We calculated the volume per atom and density of 14 crystals of two elements with revPBE+D3(BJ). The runs were done in VASP. The table below collects the results. The mean atomic mass follows from the composition. It is not an output of the calculations.

```
crystal	volume per atom (Å³)	density (g/cm³)	mean atomic mass (u)
FePt (P4/mmm)	13.43	15.5	125.5
HfN (rock salt)	11.35	14.1	96.2
CdSe (wurtzite)	28.40	5.6	95.7
MnAs (NiAs type)	14.93	7.2	64.9
MoS2 (P6_3/mmc)	16.52	5.4	53.4
MoSi2 (I4/mmm)	12.83	6.6	50.7
GaP (wurtzite)	19.88	4.2	50.3
GaN (rock salt)	9.44	7.4	41.9
NiSi2 (fluorite)	12.70	5.0	38.3
TiN (rock salt)	9.18	5.6	30.9
NaCl (rock salt)	21.76	2.2	29.2
Al2O3 (P-6m2)	10.16	3.3	20.4
AlC3 (Cu3Au type)	7.94	3.3	15.8
BN (P6_3/mmc)	8.50	2.4	12.4
```

In most cases, the crystals with a higher density also have a higher mean atomic mass. GaN and CdSe form an exception. GaN leads in density, with 7.4 g/cm³ against 5.6 g/cm³. Its mean atomic mass is lower nonetheless, with 41.9 u against 95.7 u. CdSe is less dense than GaN despite its heavier atoms. The reason is the volume per atom, which is 28.40 Å³ for CdSe and 9.44 Å³ for GaN. Since density is the mean atomic mass divided by this volume, the extra room outweighs the extra mass. Among these crystals, the density is highest for FePt (15.5 g/cm³). It is lowest for NaCl (2.2 g/cm³).